Calculated work function, density of states near the Fermi level and surface energy of films with (010) faces that contain tungsten

Below are the work function, density of states near the Fermi level and surface energy of 10 films with (010) faces that contain tungsten. They were calculated, not measured. The method was PBEsol, and the program was Quantum ESPRESSO.

| crystal | crystal structure | film | work function (eV) | DOS within 0.2 eV of the Fermi level (states/eV per atom) | surface energy (J/m²) |
|---|---|---|---|---|---|
| WP2(010) | Cmc2_1 | 11.1 Å | 4.944 | 0.38 | 1.72 |
| CoWP(010) | Pnma | 7.4 Å | 4.912 | 0.93 | 2.88 |
| W2Mo3(010) | Fmmm | 6.7 Å | 4.887 | 0.99 | 3.42 |
| TaW(010) | Cmmm | 11.4 Å | 4.871 | 0.78 | 3.00 |
| WMo2(010) | Fmmm | 11.1 Å | 4.697 | 0.76 | 3.28 |
| VW2CN2(010) | Amm2 | 4.3 Å | 4.404 | 0.75 | 3.21 |
| W2MoSi5Ge(010) | Cm | 6.8 Å | 4.386 | 0.70 | 2.40 |
| NbWSi4(010) | P2_1/m | 9.1 Å | 4.165 | 0.56 | 2.37 |
| ZrWSi(010) | Ima2 | 12.5 Å | 3.476 | 0.79 | 2.94 |
| Hf2W2N5(010) | C2/m | 8.5 Å | 3.105 | 0.26 | 1.47 |

The table shows a tendency. A higher surface energy usually comes with a higher density of states near the Fermi level. WMo2(010) does not fit this pattern when set beside CoWP(010). Its surface energy is higher, 3.28 J/m² against 2.88 J/m². Its density of states near the Fermi level is lower, 0.76 states/eV per atom against 0.93 states/eV per atom. No crystal in the table exceeds the density of states near the Fermi level of W2Mo3(010), which is 0.99 states/eV per atom. None falls below that of Hf2W2N5(010), which is 0.26 states/eV per atom.